This section reports the maximum atomic spin moment and maximum atomic orbital moment of 7 vanadium-doped crystals. The values were computed at the PBEsol+SOC level using VASP 6.6.1. Before these calculations, all structures were relaxed with r2SCAN.

<table>
<tr><th>crystal</th><th>crystal structure</th><th>defect</th><th>max. spin moment of an atom (μB)</th><th>max. orbital moment of an atom (μB)</th></tr>
<tr><td>AlP</td><td>zinc blende</td><td>V-doped, cell of 54 atoms</td><td>1.8</td><td>0.038</td></tr>
<tr><td>NbAu2</td><td>P6/mmm</td><td>V-doped, cell of 27 atoms</td><td>1.3</td><td>0.012</td></tr>
<tr><td>SiC</td><td>zinc blende</td><td>V-doped, cell of 54 atoms</td><td>0.8</td><td>0.020</td></tr>
<tr><td>CdSiP2</td><td>I-42d</td><td>V-doped, cell of 40 atoms</td><td>2.3</td><td>0.114</td></tr>
<tr><td>HgTe</td><td>P3_221</td><td>V-doped, cell of 24 atoms</td><td>2.5</td><td>0.050</td></tr>
<tr><td>PbTiO3</td><td>P4mm</td><td>V-doped, cell of 40 atoms</td><td>0.9</td><td>0.035</td></tr>
<tr><td>HfSiO4</td><td>I4_1/amd</td><td>V-doped, cell of 48 atoms</td><td>0.9</td><td>0.030</td></tr>
</table>

- The table shows a tendency for the maximum atomic orbital moment to grow as the maximum atomic spin moment grows.
- The tendency does not hold for V-doped NbAu2 and V-doped PbTiO3: V-doped NbAu2 has the larger maximum atomic spin moment, 1.3 μB against 0.9 μB, but a smaller maximum atomic orbital moment, 0.012 μB against 0.035 μB.
- The maximum atomic orbital moment ranges from 0.012 μB for V-doped NbAu2 to 0.114 μB for V-doped CdSiP2.